## Computed effective electron mass and band gap across crystals of space group P-4m2

What follows is a table of effective electron mass and band gap for 7 crystals of space group P-4m2, computed with rSCAN in VASP 6.6.1. Structures came from an earlier relaxation with PBE. Unlike the other columns, the mean atomic mass follows from the formula alone.

| crystal | electron mass (mₑ) | band gap (eV) | mean atomic mass (u) |
|---|---|---|---|
| ZrTiS4 | 0.194 | 0.493 | 45 |
| ZnPbTe2 | 0.242 | 0.557 | 132 |
| YTaN2F2 | 0.758 | 2.221 | 56 |
| Cs2Pb2Br3Cl3 | 0.267 | 2.327 | 103 |
| ZrTi3O8 | 0.741 | 2.408 | 30 |
| LuTaN2F2 | 0.819 | 2.513 | 70 |
| ZrHf3O8 | 0.766 | 4.646 | 63 |

- By and large, the effective electron mass is larger for crystals whose band gap is larger.
- Cs2Pb2Br3Cl3 goes against this: its band gap is larger than that of YTaN2F2 (2.327 eV against 2.221 eV), yet its effective electron mass is smaller, 0.267 mₑ against 0.758 mₑ.
- Of all entries, LuTaN2F2 shows the largest effective electron mass, 0.819 mₑ, and ZrTiS4 the smallest, 0.194 mₑ.